Films that contain palladium: density of states near the Fermi level and work function

Listed here are 9 films that contain palladium, each with its density of states near the Fermi level and work function as calculated in CP2K at the PBE level. The crystal structures used here had been relaxed beforehand with LDA.

```
crystal          crystal structure    film  DOS within 0.2 eV of the Fermi level (states/eV per atom)  work function (eV)
Co2PdSi6(10-11)              P-3m1   9.3 Å                                                        0.4               5.045
PdSe2(100)                    Pa-3   6.2 Å                                                        0.2               4.986
PdPtSi2(010)                Pmc2_1  11.9 Å                                                        0.5               4.843
PdPt(100)                   P4/nmm   6.9 Å                                                        1.9               4.825
CoPdO2(11-20)                 R-3m   4.2 Å                                                        0.8               4.514
NiPdGe2(010)                Pmc2_1  17.8 Å                                                        0.4               4.271
LaPd2Sb2(100)               P4/nmm   6.9 Å                                                        0.5               4.033
CoHgPd2O4(100)                C2/m  17.7 Å                                                        0.6               3.838
LaGa3Pd(100)                 I-4m2   8.5 Å                                                        0.4               3.622
```

No clear trend links the work function to the density of states near the Fermi level in the data shown here. A similar work function does not guarantee a similar density of states near the Fermi level, as PdPtSi2(010) and PdPt(100) show. Their work function values are 4.843 eV and 4.825 eV, but their density of states near the Fermi level values are 0.5 states/eV per atom and 1.9 states/eV per atom. The largest work function in the table belongs to Co2PdSi6(10-11) (5.045 eV), and the smallest to LaGa3Pd(100) (3.622 eV).